# Table of minimum optical phonon frequency, elastic constant C44 and volume per atom for crystals that contain lithium

I calculated the minimum optical phonon frequency, elastic constant C44 and volume per atom of 13 crystals that contain lithium with PET-OMat-S in UPET, and the table below lists the results.

| crystal | min. optical phonon at Γ (cm⁻¹) | C44 (GPa) | volume per atom (Å³) |
|---|---|---|---|
| Ba2NaLiP2 (P-62m) | 56 | 25.6 | 27.6 |
| Li3Au (Fm-3m) | 159 | 25.9 | 15.5 |
| Li4GaNi5 (P4/m) | 82 | 70.8 | 11.2 |
| LiInTe2 (P3m1) | 34 | 2.4 | 30.7 |
| Li8NbO6 (R-3) | 163 | 63.5 | 8.9 |
| Ba2NaLiBi2 (P-62m) | 43 | 20.1 | 36.3 |
| LiInCo4Se8 (F-43m) | 80 | 23.4 | 20.0 |
| CaLiP (P-62m) | 147 | 46.0 | 19.5 |
| Li3Ti2Ir3B (R3m) | 29 | 32.4 | 12.9 |
| LiNiAsO4 (I-4) | 122 | 31.8 | 13.3 |
| NaLi2LaP2 (P-3m1) | 109 | 44.9 | 19.2 |
| Li12WMoN8 (P-4m2) | 156 | 68.7 | 10.0 |
| Li18Ga5Si3 (P3m1) | 34 | 15.6 | 15.8 |

Of all entries, Li4GaNi5 comes out with the highest elastic constant C44 (70.8 GPa), while LiInTe2 has the lowest (2.4 GPa). On the whole, the volume per atom is smaller where the elastic constant C44 is higher. Compare Ba2NaLiP2 with Li18Ga5Si3: the first has the higher elastic constant C44 (25.6 GPa against 15.6 GPa) and still the larger volume per atom (27.6 Å³ against 15.8 Å³).